# Computed density, volume per atom and density of states near the Fermi level for crystals that contain manganese

This table gathers density, volume per atom and density of states near the Fermi level for 9 crystals that contain manganese. All of them came from PBEsol calculations run in VASP.

```json
[
  {"crystal": "MnS2", "structure": "Pnnm", "density (g/cm³)": 4.91, "volume per atom (Å³)": 13.412, "DOS within 0.2 eV of the Fermi level (states/eV per atom)": 0.27},
  {"crystal": "CaMnCoP2", "structure": "I-4m2", "density (g/cm³)": 5.10, "volume per atom (Å³)": 14.048, "DOS within 0.2 eV of the Fermi level (states/eV per atom)": 0.43},
  {"crystal": "Mn2As", "structure": "P4/nmm", "density (g/cm³)": 7.81, "volume per atom (Å³)": 13.094, "DOS within 0.2 eV of the Fermi level (states/eV per atom)": 0.59},
  {"crystal": "MnS", "structure": "rock salt", "density (g/cm³)": 4.76, "volume per atom (Å³)": 15.161, "DOS within 0.2 eV of the Fermi level (states/eV per atom)": 0.62},
  {"crystal": "CaMnSi", "structure": "P4/nmm", "density (g/cm³)": 3.56, "volume per atom (Å³)": 19.143, "DOS within 0.2 eV of the Fermi level (states/eV per atom)": 0.73},
  {"crystal": "EuMn2P2", "structure": "P-3m1", "density (g/cm³)": 6.58, "volume per atom (Å³)": 16.336, "DOS within 0.2 eV of the Fermi level (states/eV per atom)": 0.87},
  {"crystal": "MnFeNi3Ir3", "structure": "P-4m2", "density (g/cm³)": 14.85, "volume per atom (Å³)": 12.071, "DOS within 0.2 eV of the Fermi level (states/eV per atom)": 1.12},
  {"crystal": "Mn6NiIrN2", "structure": "P4/mmm", "density (g/cm³)": 10.04, "volume per atom (Å³)": 10.065, "DOS within 0.2 eV of the Fermi level (states/eV per atom)": 1.23},
  {"crystal": "MnFe", "structure": "Cmme", "density (g/cm³)": 8.61, "volume per atom (Å³)": 10.680, "DOS within 0.2 eV of the Fermi level (states/eV per atom)": 1.42}
]
```

The volume per atom ranged from 10.065 Å³ for Mn6NiIrN2 to 19.143 Å³ for CaMnSi. The volume per atom and the density tended to move in opposite directions in this table.

A counterexample came from EuMn2P2 and MnS2: with 16.336 Å³ the volume per atom of EuMn2P2 was larger than the 13.412 Å³ of MnS2, but its density of 6.58 g/cm³ was higher than 4.91 g/cm³. Although EuMn2P2 had the larger volume per atom, it was still the denser of the two. Its atoms were heavier on average, at 64.8 u compared with 39.7 u for MnS2, and density is simply mean atomic mass over volume per atom.

Not all of these crystals were necessarily makeable, and calculations like these could not tell. Some existed only on paper.